Below are 10 crystals of space group P4/mmm that contain oxygen with their shear modulus, elastic constant C13 and Poisson's ratio, each calculated with MACE-MPA-0 using MACE.

```
crystal     shear modulus (GPa)  C13 (GPa)  Poisson's ratio
RuPbSO2                      22         61           0.3988
BaGeSO2                      54         45           0.2643
Sr3Zr2SnO9                   86         74           0.2573
LuScAl2O6                   131        110           0.2403
Sr3Ti2NbO9                   96         97           0.2643
LaTiSeO2                     39         49           0.3698
WTeO6                       111         13           0.2278
RbRu2BiO6                    59        136           0.3376
Ba2ZrRuO6                    78        104           0.2891
Ba2GeSnO6                    89         85           0.2319
```

The shear modulus ranges from 22 GPa for RuPbSO2 to 131 GPa for LuScAl2O6. The Poisson's ratio tends to be lower where the shear modulus is higher. Sr3Ti2NbO9 runs against this: its shear modulus is higher than that of Sr3Zr2SnO9 (96 GPa against 86 GPa), but its Poisson's ratio is higher (0.2643 against 0.2573).